# The band gaps of crystals of space group P2_1/c

The following table gives calculated values for 6 crystals of space group P2_1/c: the band gaps, obtained with HISS in the unnamed plane-wave code. These calculations use structures that had already been relaxed with r2SCAN. The mean atomic mass in the table is fixed by the formula of each crystal, so no calculation is needed for it.

```
crystal  mean atomic mass (u)  band gap (eV)
AlWO4                   45.80           0.00
RhP2                    54.95           0.97
FeAsSe                  69.91           1.18
AuO                    106.48           1.45
ZrSnO4                  45.66           5.37
HfSnO4                  60.20           5.41
```

Comparing the mean atomic mass with the band gap, no clear pattern appears in these data. The band gap ranges from 0.00 eV for AlWO4 to 5.41 eV for HfSnO4. AlWO4 and ZrSnO4 almost share a mean atomic mass (45.80 u, 45.66 u), while their band gap values, 0.00 eV and 5.37 eV, lie clearly apart.